# A table of shear moduli for crystals that contain tin

The shear moduli shown for these 15 crystals that contain tin are calculated values, obtained with PET-MAD-S 1.6 in UPET 0.3.1. The mean atomic mass column is read off the formula, not computed in the runs.

| crystal | structure | shear modulus (GPa) | mean atomic mass (u) |
|---|---|---|---|
| Si5GeSnC5 | Cm | 121.01 | 33 |
| Si2GeSn3N8 | Pm | 56.17 | 43 |
| Si5Ge5SnC | Pm | 47.87 | 53 |
| Si2Ge2SnC | Cm | 52.31 | 55 |
| NaSnP | P6_3mc | 26.35 | 58 |
| BeCuSn2As4 | I-4 | 29.63 | 76 |
| ZrTiSn2 | Pmn2_1 | 48.55 | 94 |
| BeSn2PbAs4 | I-4 | 3.85 | 94 |
| InCuAg5Sn | Pmm2 | 24.01 | 105 |
| Ca2Sn5Pb | Pmmm | 14.94 | 110 |
| Sn5Te4S | I4/mmm | 20.06 | 114 |
| SnPbSe2 | P4/mmm | 23.78 | 121 |
| Cs4Sn3PbI12 | Im-3m | 7.71 | 131 |
| La2In3Sn2Pb | Pmmm | 23.94 | 133 |
| InAuSn2 | P4/mmm | 9.32 | 137 |

At the top stands Si5GeSnC5, whose shear modulus of 121.01 GPa is the highest in the table. At the other end lies BeSn2PbAs4, at 3.85 GPa. In most rows, mean atomic mass and shear modulus pull in opposite directions: a higher mean atomic mass usually comes with a lower shear modulus. The rule does not hold for every pair. La2In3Sn2Pb has a higher mean atomic mass than BeSn2PbAs4 (133 u against 94 u), yet a higher shear modulus (23.94 GPa against 3.85 GPa). The 3 crystals that contain carbon have a mean shear modulus of 73.73 GPa, against 24.03 GPa for the rest.